Calculated distance to the site's neighbours and change in volume per atom of point defects in crystals that contain tellurium

The table below lists the distance to the site's neighbours and change in volume per atom of 10 point defects in crystals that contain tellurium, all calculated with PBEsol in Quantum ESPRESSO 7.5.

```
crystal      crystal structure                                             defect  mean distance to neighbours (Å)  change in volume (%)
PdPt3TeS3                   Pm                                           16.7% Fe                            2.449                  −1.8
Hg8Te7Se                  Pmm2                                           12.5% Al                            2.696                  −0.6
CdHgTeS                   P3m1  11.1% V, +0.8% biaxial strain in the (0001) plane                            2.528                  −0.5
CdPb3Te2Se2                R3m                                           12.5% Sb                            3.084                   0.3
ZnTe               zinc blende                         Ag-doped, cell of 32 atoms                            2.704                   0.5
CdTe               zinc blende                         Zr-doped, cell of 32 atoms                            2.819                   0.8
Sn3Te2Se                 P-3m1                         Cl-doped, cell of 24 atoms                            3.054                   1.1
Cd2TeSe                   P3m1                         Cl-doped, cell of 36 atoms                            2.852                   1.2
Hg3Te2Se                 I-4m2                          I-doped, cell of 30 atoms                            3.120                   2.6
CdHg4Te5                 I-4m2                                             25% In                            2.872                   3.0
```

- The change in volume per atom is largest for CdHg4Te5 with 25% In, at 3.0 %, and smallest for PdPt3TeS3 with 16.7% Fe, at −1.8 %.
- If we order the crystals by change in volume per atom, the distance to the site's neighbours mostly increases along the list, so a larger change in volume per atom tends to come with a larger distance to the site's neighbours.
- Cl-doped Cd2TeSe and CdPb3Te2Se2 with 12.5% Sb go against this tendency. Cl-doped Cd2TeSe has the larger change in volume per atom (1.2 % against 0.3 %), yet its distance to the site's neighbours is smaller: 2.852 Å against 3.084 Å.